### Calculated minimum direct gap, volume per atom, density and formation energy for a set of crystals that contain germanium

The table below lists the minimum direct gap, volume per atom, density and formation energy of 10 crystals that contain germanium, calculated with SCAN in VASP.

| crystal | structure | minimum direct gap (eV) | volume per atom (Å³) | density (g/cm³) | formation energy (eV/atom) |
|---|---|---|---|---|---|
| Si2GeSnO8 | Cmmm | 3.3 | 9.2 | 5.650 | −2.33 |
| TiGeO4 | Cmmm | 1.7 | 9.9 | 5.157 | −2.64 |
| HfGe2SnO8 | Cmmm | 2.4 | 10.8 | 7.314 | −2.32 |
| Ge3N4 | I-43d | 2.3 | 11.2 | 5.777 | −0.12 |
| TiGeO3 | cubic perovskite | 2.4 | 11.5 | 4.883 | −2.19 |
| BaSrHfGeO6 | F-43m | 4.9 | 12.6 | 7.525 | −3.14 |
| Zr4NiPt3Ge4 | R3m | 1.5 | 18.6 | 9.683 | −1.21 |
| SiGeO4 | F-43m | 5.0 | 18.6 | 2.446 | −2.35 |
| Si2Ge | I4_1/amd | 0.7 | 20.7 | 3.442 | 0.01 |
| Ge6Te5Se | Cm | 0.6 | 26.1 | 6.104 | −0.07 |

At the two ends of the density range stand Zr4NiPt3Ge4, at the top with 9.683 g/cm³, and SiGeO4, at the bottom with 2.446 g/cm³. Set against the density, the minimum direct gap of these crystals shows no evident trend. For the other crystals the mean density is 6.635 g/cm³, whereas the 3 crystals that contain silicon average 3.846 g/cm³.